## Crystals that contain cobalt and their mean nearest-neighbour distance and density

Listed here are 8 crystals that contain cobalt with their mean nearest-neighbour distance and density. The values come from calculations with EAM, run in LAMMPS.

| crystal | structure | mean nearest-neighbour distance (Å) | density (g/cm³) |
|---|---|---|---|
| Fe2Co3Ni | Pmm2 | 2.4988 | 8.56 |
| CoNiCu2 | P2/m | 2.5091 | 8.82 |
| Fe3Co3Ni2Pd | P31m | 2.5060 | 8.96 |
| Co3Ni3Pd2 | Pm | 2.5218 | 9.66 |
| Co3W | Cu3Au type | 2.5877 | 12.22 |
| Fe4CoNiPt2 | Pmmm | 2.5026 | 12.77 |
| CoPt | R-3m | 2.6156 | 16.34 |
| CoCuPt2 | I-4m2 | 2.6239 | 16.57 |

Between Fe2Co3Ni, at 2.4988 Å, and CoCuPt2, at 2.6239 Å, lie all other mean nearest-neighbour distances of the table. The mean nearest-neighbour distance and the density mostly rise together in this table.

Against the trend, CoNiCu2 combines a larger mean nearest-neighbour distance than Fe4CoNiPt2 (2.5091 Å versus 2.5026 Å) with a lower density (8.82 g/cm³ versus 12.77 g/cm³). Fe3Co3Ni2Pd and Fe4CoNiPt2 have nearly the same mean nearest-neighbour distance, 2.5060 Å and 2.5026 Å, but clearly different densities, 8.96 g/cm³ and 12.77 g/cm³.